Below are 11 crystals of space group I-4m2 that contain carbon. Their volume per atom and density were calculated with PET-OMat-S. The program was UPET. Note the difference between the columns. The mean atomic mass follows from the formula, not from the calculations.

<table>
<tr><th>crystal</th><th>volume per atom (Å³)</th><th>mean atomic mass (u)</th><th>density (g/cm³)</th></tr>
<tr><td>SiC</td><td>10.821</td><td>20.05</td><td>3.08</td></tr>
<tr><td>Si4C</td><td>15.941</td><td>24.87</td><td>2.59</td></tr>
<tr><td>Si6PbC7</td><td>11.438</td><td>32.84</td><td>4.77</td></tr>
<tr><td>Y2H2C</td><td>21.711</td><td>38.37</td><td>2.93</td></tr>
<tr><td>GeC</td><td>12.548</td><td>42.32</td><td>5.60</td></tr>
<tr><td>HfSi2C3</td><td>12.259</td><td>45.12</td><td>6.11</td></tr>
<tr><td>TaSi2C3</td><td>11.728</td><td>45.53</td><td>6.45</td></tr>
<tr><td>Ge4C</td><td>18.513</td><td>60.51</td><td>5.43</td></tr>
<tr><td>SnC</td><td>17.017</td><td>65.36</td><td>6.38</td></tr>
<tr><td>Ge2Sn3C</td><td>24.952</td><td>85.57</td><td>5.69</td></tr>
<tr><td>Hf4CN2</td><td>13.566</td><td>107.71</td><td>13.18</td></tr>
</table>

The highest density in the table belongs to Hf4CN2, at 13.18 g/cm³. The lowest belongs to Si4C, at 2.59 g/cm³. Crystals with a higher density mostly have a higher mean atomic mass as well. The tendency does not hold for TaSi2C3 and Ge2Sn3C. The density of TaSi2C3 is 6.45 g/cm³, that of Ge2Sn3C is 5.69 g/cm³. The mean atomic mass of TaSi2C3 is 45.53 u, that of Ge2Sn3C is 85.57 u, so it is lower for TaSi2C3. Ge2Sn3C has the heavier atoms. Still, it is the less dense of the two. Its atoms take up more room, 24.952 Å³ per atom against 11.728 Å³ for TaSi2C3. Density is mean atomic mass over volume per atom, so this explains the result. The density of GeC is 5.60 g/cm³, close to the 5.69 g/cm³ of Ge2Sn3C. Yet the mean atomic mass of GeC is 42.32 u, while that of Ge2Sn3C is 85.57 u. The density rises steadily in the series SiC 3.08 g/cm³, GeC 5.60 g/cm³, SnC 6.38 g/cm³. Here one element is replaced by heavier members of its group.